The band gaps of 6 crystals that contain silicon were obtained from PBEsol calculations run in CP2K 2026.2, and the results are tabulated here. Structural relaxation had been done beforehand with HSE06. The mean atomic mass was obtained from the formula of each crystal, not from the calculations.

| crystal | structure | mean atomic mass (u) | band gap (eV) |
|---|---|---|---|
| Zn4Si3GeO12 | R3 | 30.52 | 3.1 |
| SiGe2Sn3N8 | Cm | 45.82 | 0.9 |
| Sr3SiO | Pnma | 61.39 | 0.2 |
| ZnSiO3 | R3c | 28.29 | 3.7 |
| Si2GeSn3N8 | Cm | 42.64 | 1.3 |
| RuSi | P2_13 | 64.58 | 0.2 |

In most cases, a higher mean atomic mass went with a smaller band gap. Of the crystals in the table, 3 contain oxygen. Their band gap averaged 2.3 eV, whereas the others averaged 0.8 eV.